The minimum direct gaps of the 10 crystals that contain indium in the following table are calculated values, obtained with HSE06@PBE as implemented in GPAW 26.7.0. The calculations start from structures that had already been relaxed with LDA. The mean atomic mass needs no calculation of the crystal and is obtained from the formula alone.

```
crystal              mean atomic mass (u)  minimum direct gap (eV)
Al2InSb3 (I-4m2)                       89                      1.6
AlGaIn2As2P2 (Pmm2)                    67                      1.7
AlInO3 (P6_3/mmc)                      38                      4.5
AlGaInN3 (P2_1)                        42                      3.0
Al2InAs3 (I-4m2)                       66                      1.9
AlGa2In3P6 (Cm)                        58                      2.0
GaInO3 (P6_3/mmc)                      47                      3.7
ZnIn2Te4 (I-4)                        115                      1.7
In2Te3 (Cc)                           122                      1.1
AlIn2As2P (Cm)                         73                      1.6
```

In general, a larger minimum direct gap goes along with a lower mean atomic mass in this set. The tendency does not hold for every pair. ZnIn2Te4 has the larger minimum direct gap (1.7 eV against 1.6 eV for AlIn2As2P), yet its mean atomic mass of 115 u is higher than that of AlIn2As2P, at 73 u.